**Calculated maximum atomic spin moment and maximum gap near the Fermi level for point defects in crystals that contain silicon**

The table lists the maximum atomic spin moment and maximum gap near the Fermi level of 10 point defects in crystals that contain silicon, calculated with HSE06 in the unnamed code. The structures had been relaxed beforehand with PBEsol.

```
crystal      crystal structure                                       defect  max. spin moment of an atom (μB)  max. gap near the Fermi level (eV)
SiC                zinc blende  middle pair of In dopants, cell of 54 atoms                             0.117                                 1.7
SiSnSe2S2                   C2                                       25% Cl                             0.168                                 0.9
SiGeSn2O8                   P2                   Al-doped, cell of 48 atoms                             0.218                                 3.5
SiO2                    C222_1                   Al-doped, cell of 36 atoms                             0.235                                 6.5
Si2Ge3SnN8                  Pm                   Al-doped, cell of 28 atoms                             0.292                                 2.6
Zn4SiSnO8                  I-4                   Li-doped, cell of 28 atoms                             0.310                                 3.2
HfSiO4                I4_1/amd                   Au-doped, cell of 48 atoms                             0.366                                 4.3
TiSiGeSnO8                Imm2                    N-doped, cell of 36 atoms                             0.643                                 3.0
Si2GeN4                     Pm   Ge vacancy (site 1 of 2), cell of 41 atoms                             0.877                                 3.1
K2Ag2SiGeO6                 C2                   Ni-doped, cell of 36 atoms                             0.914                                 1.8
```

In this set, the maximum gap near the Fermi level is largest for Al-doped SiO2 (6.5 eV) and smallest for SiSnSe2S2 with 25% Cl (0.9 eV). For these crystals, knowing the maximum gap near the Fermi level says little about the maximum atomic spin moment. Averaged over the 6 entries that contain oxygen, the maximum gap near the Fermi level is 3.7 eV. For the rest it is 2.1 eV.